## Volume per atom, shear modulus and longitudinal speed of sound for a set of crystals of space group Cmmm that contain gallium

For 9 crystals of space group Cmmm that contain gallium, the volume per atom, shear modulus and longitudinal speed of sound were calculated with MACE at the MACE-MPA-0 level and are given in the table.

```
crystal    volume per atom (Å³)  shear modulus (GPa)  longitudinal speed of sound (km/s)
Mn2AlGa2                 14.207                   38                                4.84
Ga3Ru5                   14.107                   77                                5.73
Sc2AlGa                  19.153                   45                                5.78
GaFe5                    12.165                   76                                5.89
Nb2AlGa5                 15.669                   96                                6.07
GaFe2B2                   8.982                  102                                6.49
Ti2AlGa                  15.866                   71                                6.59
VGaO4                    10.317                   82                                7.56
ScAlGa2N4                 9.924                  108                                7.81
```

Sc2AlGa has the largest volume per atom (19.153 Å³) and GaFe2B2 the smallest (8.982 Å³). Crystals with a larger volume per atom mostly have a lower shear modulus. This does not hold for Nb2AlGa5 and GaFe5: Nb2AlGa5 has the larger volume per atom of the two, 15.669 Å³ compared with 12.165 Å³, while its shear modulus of 96 GPa is higher than the 76 GPa of GaFe5. Ti2AlGa and Mn2AlGa2 form another exception. Although Ti2AlGa has a larger volume per atom than Mn2AlGa2 (15.866 Å³ and 14.207 Å³), the shear modulus of Ti2AlGa (71 GPa) is higher than that of Mn2AlGa2 (38 GPa). Of the crystals in the table, 5 contain aluminium. Their mean volume per atom is 14.964 Å³, while that of the others is 11.393 Å³.